# A comparison of outward shift of the neighbours and defect formation energy for point defects in crystals that contain indium

Using MACE-MPA-0 in MACE, the outward shift of the neighbours and defect formation energy were calculated for 14 point defects in crystals that contain indium, and these values make up the table below.

| crystal | crystal structure | defect | mean outward shift of neighbours (Å) | defect formation energy (eV) |
|---|---|---|---|---|
| Sc3Al2InN6 | C2 | Al vacancy (site 2 of 2), cell of 35 atoms | 0.185 | 5.44 |
| AlIn5As6 | P3m1 | As vacancy (site 3 of 6), cell of 35 atoms | -0.329 | 2.79 |
| In2SeS | – | In vacancy (next to 1 In and 3 S), sheet, cell of 35 atoms | 0.154 | 2.77 |
| Al2In2AsP3 | Amm2 | As-on-Al antisite (next to 4 P), cell of 32 atoms | 0.098 | 2.16 |
| GaInSbAs | Pm | In vacancy (site 2 of 3), cell of 23 atoms | -0.281 | 1.84 |
| Ga2InP3 | P3m1 | P vacancy (next to 1 Ga and 3 In), cell of 23 atoms | -0.371 | 1.48 |
| In3SbP2 | I-4m2 | In vacancy (next to 2 P and 2 Sb), cell of 29 atoms | -0.268 | 1.39 |
| AlGaIn2Sb4 | R3m | In vacancy (site 1 of 2), cell of 31 atoms | -0.356 | 1.35 |
| Ga7InN8 | P3m1 | In-on-Ga antisite (site 7 of 7), cell of 48 atoms | 0.155 | 1.28 |
| InSb3Te6 | – | Te-on-Sb antisite (site 1 of 3), sheet, cell of 20 atoms | -0.023 | 0.71 |
| Al5InAs5P | Cm | In-on-Al antisite (site 3 of 5), cell of 36 atoms | 0.149 | 0.61 |
| In3Bi2Sb | P3m1 | Bi-on-Sb antisite, cell of 24 atoms | 0.054 | 0.26 |
| Ga2In2AsP3 | Pmm2 | As-on-P antisite (site 2 of 2), cell of 32 atoms | 0.073 | 0.09 |
| GaInAs2 | R3m | Ga-on-In antisite, cell of 28 atoms | -0.133 | -0.26 |

At 0.185 Å, the outward shift of the neighbours of the Al vacancy in Sc3Al2InN6 is the largest in the table, whereas the P vacancy in Ga2InP3 has the smallest outward shift of the neighbours, with -0.371 Å. There is no clear link between the outward shift of the neighbours and the defect formation energy in the data collected here.

The defect energies refer to neutral defects, where atoms are exchanged with the pure elements.